Calculated minimum optical phonon frequency, elastic constant C12, elastic constant C11 and elastic constant C13 of crystals that contain magnesium

Calculations with PET-OMat-S, run in UPET, provide the minimum optical phonon frequency, elastic constant C12, elastic constant C11 and elastic constant C13 of the 12 crystals that contain magnesium below.

```json
[
  {"crystal": "MgNbPt2", "structure": "P4/mmm", "min. optical phonon at Γ (cm⁻¹)": 86.96, "C12 (GPa)": 70.10, "C11 (GPa)": 290, "C13 (GPa)": 119},
  {"crystal": "Mg4CdCoO6", "structure": "P-3m1", "min. optical phonon at Γ (cm⁻¹)": 75.71, "C12 (GPa)": 84.63, "C11 (GPa)": 266, "C13 (GPa)": 74},
  {"crystal": "Mg2ZnCdO4", "structure": "P3m1", "min. optical phonon at Γ (cm⁻¹)": 59.79, "C12 (GPa)": 80.20, "C11 (GPa)": 158, "C13 (GPa)": 84},
  {"crystal": "MgAu2C2", "structure": "P-3m1", "min. optical phonon at Γ (cm⁻¹)": -122.49, "C12 (GPa)": 140.73, "C11 (GPa)": 155, "C13 (GPa)": 65},
  {"crystal": "Mg3FeS8", "structure": "R-3", "min. optical phonon at Γ (cm⁻¹)": 115.94, "C12 (GPa)": 50.45, "C11 (GPa)": 138, "C13 (GPa)": 49},
  {"crystal": "Mg2ZrSnS6", "structure": "R3", "min. optical phonon at Γ (cm⁻¹)": 70.94, "C12 (GPa)": 58.64, "C11 (GPa)": 109, "C13 (GPa)": 44},
  {"crystal": "Mg2Co", "structure": "CdI2 type", "min. optical phonon at Γ (cm⁻¹)": 128.29, "C12 (GPa)": 50.85, "C11 (GPa)": 94, "C13 (GPa)": 22},
  {"crystal": "MgCd3SeS3", "structure": "R3m", "min. optical phonon at Γ (cm⁻¹)": 31.30, "C12 (GPa)": 41.28, "C11 (GPa)": 76, "C13 (GPa)": 34},
  {"crystal": "MgCd4Se5", "structure": "R3m", "min. optical phonon at Γ (cm⁻¹)": 25.10, "C12 (GPa)": 34.65, "C11 (GPa)": 70, "C13 (GPa)": 30},
  {"crystal": "MgZnSe2", "structure": "I-42d", "min. optical phonon at Γ (cm⁻¹)": 73.29, "C12 (GPa)": 41.05, "C11 (GPa)": 68, "C13 (GPa)": 41},
  {"crystal": "MgRuAs2", "structure": "R3m", "min. optical phonon at Γ (cm⁻¹)": 22.61, "C12 (GPa)": 95.24, "C11 (GPa)": 56, "C13 (GPa)": 59},
  {"crystal": "BaSrMg4", "structure": "P6_3mc", "min. optical phonon at Γ (cm⁻¹)": 38.07, "C12 (GPa)": 20.08, "C11 (GPa)": 35, "C13 (GPa)": 14}
]
```

At 140.73 GPa, the elastic constant C12 of MgAu2C2 is the highest in the table. The lowest elastic constant C12 belongs to BaSrMg4, with 20.08 GPa. As a rule, the elastic constant C12 is higher where the elastic constant C13 is higher, with some exceptions. MgNbPt2 runs against this trend. Its elastic constant C13 is higher than that of MgAu2C2 (119 GPa against 65 GPa), yet its elastic constant C12 is lower (70.10 GPa against 140.73 GPa).

Read each negative frequency in the table as an imaginary one. It signals that the structure is unstable in its present form.